Here you find 16 crystals that contain tellurium with their mean nearest-neighbour distance and Debye temperature, all calculated with PET-MAD-S 1.6 using UPET.

```
crystal,structure,mean nearest-neighbour distance (Å),elastic Debye temperature (K)
MoTeO6,P4/mmm,1.89,711.6
BeTe,wurtzite,2.45,314.3
Mg2Zn2TeSeS2,Pm,2.45,279.8
Mg3CdTeSeS2,Pmm2,2.54,252.5
Zn3HgTe2Se2,Cm,2.56,204.0
AgInTe2,P4/mmm,3.00,202.8
AlInHgTe2S2,C2,2.46,192.8
Zn2Cd4Te5Se,Pmm2,2.71,183.2
AlGa2Cd3Bi3Te3,Cc,2.74,179.5
HgZnTe2,P6_3mc,2.70,171.5
Mg4HgTe5,R3m,2.80,164.5
Cd10Te8SeS,Pm,2.76,157.0
HgCdTe2,Pmn2_1,2.84,144.8
NaAuTe,P6_3/mmc,2.94,141.1
Hg4Te3Se,I-42m,2.76,128.3
Hg5Te3Se2,R3m,2.75,120.2
```

Crystals with a higher Debye temperature mostly have a smaller mean nearest-neighbour distance. Among the exceptions I count AgInTe2 and Hg5Te3Se2. Here the crystal with the higher Debye temperature, AgInTe2 (202.8 K against 120.2 K), has the larger mean nearest-neighbour distance (3.00 Å against 2.75 Å).